# Shear modulus, transverse speed of sound and density across crystals that contain titanium

The table below lists shear modulus, transverse speed of sound and density for 11 crystals that contain titanium. These are calculated values, obtained with PBEsol using CP2K 2026.2.

```
crystal       structure  shear modulus (GPa)  transverse speed of sound (km/s)  density (g/cm³)
Ti3SnS8             P-4                   10                               1.9            2.909
TiSnS4             Imma                   24                               2.5            3.773
HfTiSi2S8         I-4m2                   44                               3.4            3.796
TiC         zinc blende                   35                               3.0            3.848
Ti3AlC            Pm-3m                  102                               4.9            4.248
Ti6AlSnC2         Fm-3m                   75                               3.8            5.179
TiCoSi     half-Heusler                   52                               3.1            5.324
TiAlNi2         Heusler                   73                               3.4            6.435
Ti2TaVSi4          Pmmm                   73                               3.4            6.440
TiRu          CsCl type                  119                               3.7            8.693
TiWC2              Pmm2                  140                               3.7           10.174
```

Crystals with a higher transverse speed of sound tend to have a higher shear modulus as well, though this is a tendency rather than a strict rule. Ti3AlC and TiWC2 are a case where the trend breaks. Although Ti3AlC has the higher transverse speed of sound, at 4.9 km/s versus 3.7 km/s, its shear modulus is lower, at 102 GPa versus 140 GPa. If you take only the 3 crystals that contain sulfur, their mean shear modulus is 26 GPa. For the others it is 84 GPa. Looking at the shear modulus, the range runs from 10 GPa for Ti3SnS8 up to 140 GPa for TiWC2.